The following table holds results for 15 crystals of two elements, namely their band gaps. These were computed with r2SCAN+D3(BJ) in the unnamed code. The mean atomic mass in the table is not a result of the calculations. It follows directly from the chemical formula.

```
crystal    structure  band gap (eV)  mean atomic mass (u)
PbTe       CsCl type           0.00                 167.4
HgTe     zinc blende           0.00                 164.1
PbS        CsCl type           0.00                 119.6
PbS      zinc blende           1.07                 119.6
PtSe2      CdI2 type           0.00                 117.7
CdS      zinc blende           1.39                  72.2
Ni3Ge     Cu3Au type           0.00                  62.2
MoS2        P6_3/mmc           1.01                  53.4
RbSi2         P4/mmm           0.00                  47.2
MnS        rock salt           0.00                  43.5
MgS      zinc blende           4.22                  28.2
CaO        rock salt           4.20                  28.0
CaF2        fluorite           8.10                  26.0
NaF      zinc blende           6.29                  21.0
BH3           P2_1/c           5.84                   3.5
```

In this table, a higher mean atomic mass mostly goes along with a smaller band gap. RbSi2 and PbS (zinc blende) are one counterexample. The mean atomic mass of PbS (zinc blende) (119.6 u) is higher than that of RbSi2 (47.2 u), but the band gap of PbS (zinc blende) (1.07 eV) is larger than that of RbSi2 (0.00 eV). Another case that does not follow the tendency is CdS compared with MnS. With 72.2 u, CdS has the higher mean atomic mass of the two, against 43.5 u for MnS, but its band gap of 1.39 eV is larger than the 0.00 eV found for MnS.